Calculated bulk modulus and maximum zone-centre phonon frequency without LO shift of crystals that contain strontium

Below are 16 crystals that contain strontium with their bulk modulus and maximum zone-centre phonon frequency without LO shift. The values come from r2SCAN calculations in the unnamed plane-wave code.

```
crystal              bulk modulus (GPa)  max. phonon at Γ, no LO shift (cm⁻¹)
BaSrSbCl (P4/mmm)                 30.91                                 127.3
SrCd4 (I4/mmm)                    42.87                                 145.2
Na2SrCdSb2 (Pmc2_1)               31.56                                 191.0
SrCuGe3 (I4mm)                    71.33                                 219.2
SrAuGe3 (I4mm)                    73.75                                 219.6
Sr2ZnAsP (Cmc2_1)                 49.09                                 260.5
SrCuN (P6_3/mmc)                  95.07                                 286.8
SrTiNiAs2 (I-4m2)                 70.84                                 315.7
Sr2Ca2Bi2O (Imm2)                 38.99                                 330.8
SrZrAg2S4 (Cmm2)                  56.60                                 347.0
Sr2Ca2Sb2O (Imm2)                 43.64                                 352.7
SrGe2PbO6 (P4/mmm)               193.00                                 692.7
SrMnTeO6 (P312)                  109.94                                 699.6
SrMnSeO6 (P312)                  119.55                                 717.8
Sr2MgBiO6 (Fm-3m)                118.58                                 718.8
Sr2ZrTiO6 (Amm2)                 142.99                                 775.1
```

At 193.00 GPa, the bulk modulus of SrGe2PbO6 is the highest in the table. That of BaSrSbCl, 30.91 GPa, is the lowest. Crystals with a higher bulk modulus mostly have a higher maximum zone-centre phonon frequency without LO shift as well. The tendency does not hold for SrCuGe3 and Sr2Ca2Bi2O. Although SrCuGe3 has the higher bulk modulus of the two (71.33 GPa, 38.99 GPa), its maximum zone-centre phonon frequency without LO shift of 219.2 cm⁻¹ is lower than the 330.8 cm⁻¹ of Sr2Ca2Bi2O. Likewise, SrAuGe3 and Sr2Ca2Sb2O do not follow the pattern. SrAuGe3 has the higher bulk modulus, 73.75 GPa against 43.64 GPa. Its maximum zone-centre phonon frequency without LO shift, however, is lower than the one obtained for Sr2Ca2Sb2O: 219.6 cm⁻¹ compared with 352.7 cm⁻¹. Whether each of these crystals can be made is not something such calculations reveal, and some are known only on paper.